This table holds transverse speed of sound and shear modulus for 11 crystals of space group R3. The calculations used MACE-MPA-0+D3(BJ) as implemented in MACE.

```
crystal,transverse speed of sound (km/s),shear modulus (GPa)
Li4Ta3NbO12,3.526,83.3
LaSc2GaO6,3.502,66.6
HfZnCdGeO6,3.378,89.0
ScGaIn2O6,3.365,69.8
Y3GaO6,3.247,56.9
Y2GaInO6,3.196,59.7
YGaIn2O6,3.069,60.6
LiTaNbAgO6,2.953,60.0
LaGaIn2O6,2.800,54.3
RbLiNb2O6,2.324,20.9
Ce2CdSnO6,2.101,28.9
```

The shear modulus and the transverse speed of sound mostly go together: a higher shear modulus usually means a higher transverse speed of sound. Compare YGaIn2O6 and Y3GaO6. YGaIn2O6 has a higher shear modulus (60.6 GPa, against 56.9 GPa for Y3GaO6), but a lower transverse speed of sound (3.069 km/s, against 3.247 km/s). Calculations like these cannot tell whether each crystal can be made. Some of them exist only on paper.